The table below lists the longitudinal speed of sound and formation energy of 8 crystals of space group I4_1md, all calculated with r2SCAN in VASP.

```
crystal	longitudinal speed of sound (km/s)	formation energy (eV/atom)
NbN	8.981	-1.347
IrRuO4	6.806	-1.094
NbS	6.997	-1.090
TaP	5.854	-1.008
NbAs	6.046	-0.799
Ga2TeS2	3.782	-0.702
TaAs	5.153	-0.628
Ga2TeSe2	3.223	-0.619
```

The longitudinal speed of sound is highest for NbN (8.981 km/s) and lowest for Ga2TeSe2 (3.223 km/s). On the whole, the formation energy goes down as the longitudinal speed of sound goes up: where the longitudinal speed of sound is higher, the formation energy is mostly lower. Compare NbS with IrRuO4: the longitudinal speed of sound is 6.997 km/s for NbS and 6.806 km/s for IrRuO4, so NbS has the higher longitudinal speed of sound. Even so, its formation energy of -1.090 eV/atom is higher than the -1.094 eV/atom of IrRuO4.